# Table: maximum shift of a host atom and defect formation energy of point defects in crystals that contain boron

For 8 point defects in crystals that contain boron, the table lists maximum shift of a host atom and defect formation energy. These are calculated values, obtained with PBEsol in VASP.

```
crystal    crystal structure                                             defect  max. shift of a host atom (Å)  defect formation energy (eV)
K3Na3B2S6                P-1    B-on-S antisite (site 1 of 3), cell of 28 atoms                           0.88                           5.6
B2PN                     R3m                   B interstitial, cell of 29 atoms                           0.73                           1.9
LiBO2                  I-42d                   O interstitial, cell of 33 atoms                           0.68                           2.8
MnB2                  P6/mmm                   O interstitial, cell of 25 atoms                           0.57                           3.2
Ga3B4As7                 R3m   Ga-on-B antisite (site 3 of 4), cell of 42 atoms                           0.36                          -0.9
LiB2C4                  Amm2                 B-on-Li antisite, cell of 28 atoms                           0.32                           1.8
Al2BAs3                 P3m1  As-on-Al antisite (site 1 of 2), cell of 24 atoms                           0.30                           2.0
GaBN2                   P3m1                 B-on-Ga antisite, cell of 36 atoms                           0.22                          -1.8
```

- Of all the crystals here, the B-on-S antisite in K3Na3B2S6 has the largest maximum shift of a host atom (0.88 Å) and the B-on-Ga antisite in GaBN2 the smallest (0.22 Å).
- If you compare two crystals, the one with the higher defect formation energy usually has the larger maximum shift of a host atom as well.
- There are exceptions, such as the O interstitial in MnB2 compared with the B interstitial in B2PN. The defect formation energy is higher for the O interstitial in MnB2, at 3.2 eV rather than 1.9 eV, and yet the maximum shift of a host atom is smaller, at 0.57 Å rather than 0.73 Å.

The defects are all neutral, and their energies refer to atoms exchanged with the pure elements.